Below are calculated formation energy and lattice parameter a for 11 crystals of space group R-3m that contain fluorine. The calculations used rev-vdW-DF2 and ran in VASP. Unlike the other values, the mean atomic mass is fixed by the formula alone.

```
crystal   formation energy (eV/atom)   a (Å)  mean atomic mass (u)
GePbI2F2                     -1.3094  4.0115                  95.3
BaGeI2F2                     -1.7343  4.1715                  83.6
Li2Mn3F8                     -2.5018  6.2695                  25.4
Li2Co3F8                     -2.1208  5.9044                  26.4
Li2Mg3F8                     -3.4491  5.9252                  18.4
GeSnI2F2                     -1.2728  3.9824                  80.5
SrGeI2F2                     -1.8022  4.0919                  75.3
Na2Co3F8                     -2.1025  6.1503                  28.8
Co3Ag2F8                     -1.4968  6.2261                  41.9
Li2Ni3F8                     -2.1276  5.8984                  26.3
CdSnF4                       -2.2919  4.0066                  51.2
```

At the top for lattice parameter a stands Li2Mn3F8, with 6.2695 Å. At the bottom stands GeSnI2F2, with 3.9824 Å. Crystals with a higher mean atomic mass mostly have a smaller lattice parameter a. The rule is not strict, though. Not every crystal fits. BaGeI2F2 has a higher mean atomic mass than CdSnF4, 83.6 u against 51.2 u. Yet its lattice parameter a is larger, 4.1715 Å against 4.0066 Å.